### Crystals with the Heusler structure that contain tin, net spin moment per atom, degree of spin polarisation near the Fermi level and lattice parameter a

This table holds the calculated net spin moment per atom, degree of spin polarisation near the Fermi level and lattice parameter a of 7 crystals with the Heusler structure that contain tin. The calculations were done in GPAW at the PBEsol level.

| crystal | net moment per atom (μB) | degree of spin polarisation (%) | a (Å) |
|---|---|---|---|
| Co2NiSn | 0.64 | 63.93 | 5.850 |
| MnCo2Sn | 1.25 | 83.05 | 5.906 |
| VFe2Sn | 0.22 | 74.63 | 5.912 |
| NiRh2Sn | 0.24 | 69.33 | 6.119 |
| MnRh2Sn | 1.17 | 2.01 | 6.219 |
| VRh2Sn | 0.62 | 53.37 | 6.239 |
| MnAg2Sn | 1.03 | 36.11 | 6.560 |

The lattice parameter a is largest for MnAg2Sn (6.560 Å) and smallest for Co2NiSn (5.850 Å). In most cases, the crystal with the higher degree of spin polarisation near the Fermi level has the smaller lattice parameter a. This does not hold for VFe2Sn and Co2NiSn. The degree of spin polarisation near the Fermi level of VFe2Sn is higher (74.63 % against 63.93 %), but its lattice parameter a of 5.912 Å is larger than the 5.850 Å of Co2NiSn.